This table holds calculated volume per atom, Young's modulus and Poisson's ratio for 18 crystals that contain boron. The calculations used PBEsol as implemented in the unnamed plane-wave code.

| crystal | structure | volume per atom (Å³) | Young's modulus (GPa) | Poisson's ratio |
|---|---|---|---|---|
| ScAlInBP4 | Cm | 18.1 | 91.6 | 0.30 |
| Sr3BPO3 | P6_3/mmc | 18.6 | 98.5 | 0.23 |
| LiMg4B3N6 | Im-3m | 10.3 | 138.0 | 0.29 |
| GaBAs2 | P3m1 | 17.9 | 147.2 | 0.23 |
| Co2B | antifluorite | 9.1 | 177.4 | 0.39 |
| Al2B4Sb2AsP3 | Cm | 16.9 | 178.1 | 0.22 |
| Ti2AlB | P6_3/mmc | 14.7 | 185.9 | 0.23 |
| Rh2B | Pnnm | 11.7 | 185.9 | 0.38 |
| ThYNi4B4C2 | Cmmm | 10.9 | 201.3 | 0.34 |
| Fe6Ge2B | P-62m | 11.0 | 232.0 | 0.31 |
| W2SiB | P-6m2 | 12.9 | 238.5 | 0.35 |
| Ta8BC3 | P422 | 12.9 | 400.8 | 0.26 |
| Ta8B3C | P422 | 13.2 | 435.8 | 0.23 |
| WB | I4_1/amd | 10.3 | 545.0 | 0.25 |
| ZrNbB4 | P6/mmm | 9.6 | 550.5 | 0.17 |
| WB3 | R-3m | 9.1 | 582.0 | 0.18 |
| CrB2 | P6_3/mmc | 7.7 | 585.6 | 0.17 |
| TiB2 | P6/mmm | 8.4 | 604.1 | 0.12 |

The largest volume per atom belongs to Sr3BPO3, at 18.6 Å³. The smallest volume per atom belongs to CrB2, at 7.7 Å³. Where the volume per atom is larger, the Young's modulus is usually lower. One case against the trend: for Ta8B3C the volume per atom is 13.2 Å³ and the Young's modulus is 435.8 GPa, for Co2B the volume per atom is 9.1 Å³ and the Young's modulus is 177.4 GPa. The larger volume per atom here comes with the higher Young's modulus. The 3 crystals that contain phosphorus have a mean volume per atom of 17.9 Å³, the others one of 11.3 Å³.

The results do not establish that every crystal can be made. Some of them exist only on paper.